Computed values of density and volume per atom for crystals that contain aluminium

I used SIESTA with vdW-DF-cx to calculate the density and volume per atom of 14 crystals that contain aluminium. The table collects the results. I did not calculate the mean atomic mass. It follows directly from the formula of each crystal.

| crystal | density (g/cm³) | volume per atom (Å³) | mean atomic mass (u) |
|---|---|---|---|
| Sc2AlSb3 (P-6m2) | 5.33 | 25.051 | 80.4 |
| Zr10AlIn6Sn (P-31m) | 7.41 | 21.758 | 97.0 |
| AlTlCu2SeS3 (P1) | 5.18 | 21.373 | 66.7 |
| Zr10AlCd6Sn (P-31m) | 7.50 | 21.310 | 96.2 |
| La4Al12CuAgAu2 (I4mm) | 5.84 | 20.524 | 72.2 |
| AlAgPCl (R3m) | 4.31 | 19.393 | 50.3 |
| Al3In3Ni2 (P2/m) | 6.36 | 17.702 | 67.8 |
| Al4Ni3 (C2/m) | 4.74 | 14.219 | 40.6 |
| Al3Rh5 (Cmmm) | 9.06 | 13.645 | 74.4 |
| AlCu (P4/mmm) | 5.63 | 13.351 | 45.3 |
| LaYAl2O6 (R32) | 5.91 | 10.614 | 37.8 |
| CrAlC (R-3m) | 4.85 | 10.391 | 30.3 |
| YAlO3 (R-3c) | 5.35 | 10.167 | 32.8 |
| AlGaO3 (I4/mcm) | 5.05 | 9.525 | 28.9 |

No crystal here has a volume per atom above that of Sc2AlSb3 (25.051 Å³) or below that of AlGaO3 (9.525 Å³). As a rule, the volume per atom and the mean atomic mass rise together in this table, though not in every case. I note AlTlCu2SeS3 and Al3Rh5 as one departure from the rule. The volume per atom of AlTlCu2SeS3 (21.373 Å³) is larger than that of Al3Rh5 (13.645 Å³), and still its mean atomic mass, 66.7 u, is lower than 74.4 u. For the crystals that contain oxygen, 3 in all, the volume per atom averages 10.102 Å³, while the others average 18.065 Å³. With a volume per atom of 21.373 Å³ for AlTlCu2SeS3 and 21.310 Å³ for Zr10AlCd6Sn, the two are close in volume per atom. Their mean atomic mass, however, is 66.7 u and 96.2 u.